Crystals of space group C2/m: bulk modulus, shear modulus, band gap and longitudinal speed of sound

We run GPAW with PBEsol on 12 crystals of space group C2/m and report their calculated bulk modulus, shear modulus, band gap and longitudinal speed of sound in the table.

\begin{tabular}{lrrrr}
\hline
crystal & bulk modulus (GPa) & shear modulus (GPa) & band gap (eV) & longitudinal speed of sound (km/s) \\
\hline
K4NiPdAs4 & 23.33 & 13.06 & 0.234 & 3.24 \\
NbCuO3 & 42.40 & 18.61 & 1.138 & 3.68 \\
Mg & 37.22 & 20.29 & 0.000 & 5.99 \\
SiGePb & 54.58 & 28.75 & 0.000 & 3.82 \\
Li2LuBiS4 & 50.98 & 31.08 & 1.881 & 4.10 \\
NaLi2Y3S6 & 51.25 & 32.57 & 1.948 & 5.32 \\
SrCaCd4P4 & 62.52 & 37.24 & 0.798 & 4.65 \\
Sr2HfSnO6 & 163.16 & 79.92 & 4.128 & 6.19 \\
NbAs2 & 139.54 & 98.67 & 0.000 & 5.96 \\
ReGe2 & 176.42 & 104.72 & 0.000 & 5.23 \\
TaAsP & 158.49 & 107.32 & 0.000 & 5.64 \\
SiO2 & 238.18 & 147.48 & 5.567 & 10.43 \\
\hline
\end{tabular}

The table places SiO2 at the top in bulk modulus, with 238.18 GPa, and K4NiPdAs4 at the bottom, with 23.33 GPa. Where the shear modulus is higher, the bulk modulus is usually higher too. Mg and NbCuO3 run against this tendency: Mg has the higher shear modulus of the two (20.29 GPa against 18.61 GPa), yet its bulk modulus, 37.22 GPa, is lower than that of NbCuO3, 42.40 GPa. For the 3 crystals that contain oxygen, the mean bulk modulus is 147.91 GPa, while the remaining crystals average 83.81 GPa.